## Densities of states near the Fermi level for a set of crystals that contain tin

Given: the densities of states near the Fermi level of 9 crystals that contain tin, as calculated with PW91 in FLEUR MaX-R8.1. Structures: relaxed with PBEsol before the calculations reported here. The mean atomic mass needs no calculation of the crystal. The formula gives it. Such calculations leave open whether every crystal here can be made. Some exist only on paper.

<table>
<tr><th>crystal</th><th>structure</th><th>mean atomic mass (u)</th><th>DOS within 0.2 eV of the Fermi level (states/eV per atom)</th></tr>
<tr><td>PdSn</td><td>Pnma</td><td>113</td><td>0.24</td></tr>
<tr><td>NaSn2</td><td>Fmmm</td><td>87</td><td>0.43</td></tr>
<tr><td>ZrV2SnH2</td><td>Pmm2</td><td>52</td><td>0.52</td></tr>
<tr><td>ZnSn3O4</td><td>Cmmm</td><td>61</td><td>0.26</td></tr>
<tr><td>V2GeSnH2</td><td>Pmm2</td><td>49</td><td>0.51</td></tr>
<tr><td>ZnCdSn2O4</td><td>P4/mmm</td><td>60</td><td>0.17</td></tr>
<tr><td>V2SiSnH2</td><td>Pmm2</td><td>42</td><td>0.47</td></tr>
<tr><td>CdSn3O4</td><td>Pm-3m</td><td>67</td><td>0.12</td></tr>
<tr><td>BaNb2SnO6</td><td>P4/mmm</td><td>54</td><td>0.31</td></tr>
</table>

As a tendency, the mean atomic mass is lower where the density of states near the Fermi level is higher. The tendency does not hold for NaSn2 against ZnCdSn2O4. With a density of states near the Fermi level of 0.43 states/eV per atom against 0.17 states/eV per atom, NaSn2 still has a mean atomic mass of 87 u, which is higher than the 60 u of ZnCdSn2O4. Likewise, PdSn has a higher density of states near the Fermi level than CdSn3O4, 0.24 states/eV per atom compared with 0.12 states/eV per atom, and still its mean atomic mass is higher, 113 u compared with 67 u. The highest density of states near the Fermi level belongs to ZrV2SnH2, at 0.52 states/eV per atom, and the lowest density of states near the Fermi level to CdSn3O4, at 0.12 states/eV per atom.